Results for point defects in crystals that contain oxygen: change in volume per atom, maximum gap near the Fermi level and distance to the site's neighbours

For 11 point defects in crystals that contain oxygen, the change in volume per atom, maximum gap near the Fermi level and distance to the site's neighbours were calculated in the unnamed code with PBEsol, and the table collects the results.

```
crystal	crystal structure	defect	change in volume (%)	max. gap near the Fermi level (eV)	mean distance to neighbours (Å)
Y2Si2O7	C2/m	B-doped, cell of 33 atoms	-1.74	4.4	1.489
Nb2O5	C2/c	Fe-doped, cell of 28 atoms	-3.21	0.9	1.873
Ba2LaTaO6	R-3	Ti-doped, cell of 40 atoms	-0.97	3.3	1.974
GeO2	rutile	6.25% Se	1.56	1.6	1.995
PbSb2O6	P-31m	Sn-doped, cell of 54 atoms	-1.10	1.9	2.074
Ti3PbO8	Cmmm	In-doped, cell of 48 atoms	-0.40	1.0	2.143
Sc2O3	C2/m	Y-doped, cell of 45 atoms	1.41	3.6	2.242
ScTaO4	P2/c	Si-doped, cell of 24 atoms	4.63	1.6	2.264
NbAlO4	C2/m	Se-doped, cell of 48 atoms	2.94	2.4	2.280
PbTiO3	P4mm	Sn-doped, cell of 40 atoms	1.17	1.4	2.594
Sr2Hf3O8	C2/m	Se-doped, cell of 26 atoms	3.63	3.4	2.619
```

The maximum gap near the Fermi level and the change in volume per atom did not appear to be related in any clear way here. For maximum gap near the Fermi level, the extremes were B-doped Y2Si2O7 at 4.4 eV and Fe-doped Nb2O5 at 0.9 eV.